Below are 13 crystals that contain oxygen. For each, the static permittivity and elastic constant C11 are given. The values come from PBEsol calculations in VASP 6.6.1.

```
crystal             static relative permittivity  C11 (GPa)
RbHf2GaO6 (P4/mmm)                         23.66     303.40
ScGa2InO6 (P-3m1)                          17.86     293.61
CaZn3O4 (R-3m)                             25.43     255.23
YCuO2 (P6_3/mmc)                           10.90     188.93
HfO2 (P4_2/nmc)                            61.47     402.26
CdTiO3 (R-3)                               21.57     289.80
NaSbO3 (P4/mbm)                            16.90     237.25
La2LuYO6 (P3m1)                            21.60     221.72
HfGeO4 (P-42_1m)                           24.17     288.81
AlAsO4 (I-4)                                4.28      55.02
Mg3ZnSi2O8 (P-3m1)                          9.47     171.11
Sr6GeO8 (Fm-3m)                            15.31     184.43
ZrSiO4 (I-4m2)                             17.58     324.46
```

There is a positive tendency. Where the elastic constant C11 is higher, the static permittivity is mostly higher too. An exception: ZrSiO4 has a higher elastic constant C11 than CaZn3O4 (324.46 GPa against 255.23 GPa). Its static permittivity is lower all the same (17.58 against 25.43). HfO2 has the highest elastic constant C11 in the table, 402.26 GPa. AlAsO4 has the lowest elastic constant C11, 55.02 GPa. Of the crystals listed, 3 contain hafnium. Mean elastic constant C11: 331.49 GPa. Mean for the remainder: 222.16 GPa.